I ran 12 crystals of space group I-4m2 through VASP at the PBEsol level. The table gives their volume per atom, bulk modulus and estimated Vickers hardness.

```
crystal      volume per atom (Å³)  bulk modulus (GPa)  estimated Vickers hardness (GPa)
AlIn2As2P                    25.4               64.65                                 5
Al3As2P                      22.1               76.96                                 6
Al5As3P2                     21.9               77.95                                 6
Ga2InB2As5                   19.7               84.58                                 8
AlGa2In2Sb5                  31.1               47.77                                 4
Ga3AsN2                      14.6              126.75                                 9
Ga3As2N                      18.3               90.16                                 7
Ga2InSb3                     30.5               48.33                                 4
Al2GaSb2As                   26.8               58.44                                 5
In2BSb3                      28.4               54.35                                 3
Al5As2P3                     21.4               80.90                                 7
In2BAs2P                     21.9               74.87                                 5
```

AlGa2In2Sb5 has the lowest bulk modulus here, 47.77 GPa. At the other end is Ga3AsN2, with 126.75 GPa. Crystals with a larger volume per atom mostly have a lower bulk modulus. It's a tendency, not a rule. Al3As2P and In2BAs2P go against this. Al3As2P has the larger volume per atom of the two (22.1 Å³ against 21.9 Å³), but its bulk modulus is higher: 76.96 GPa against 74.87 GPa. The 4 crystals that contain antimony have a mean bulk modulus of 52.22 GPa. The others average 84.60 GPa.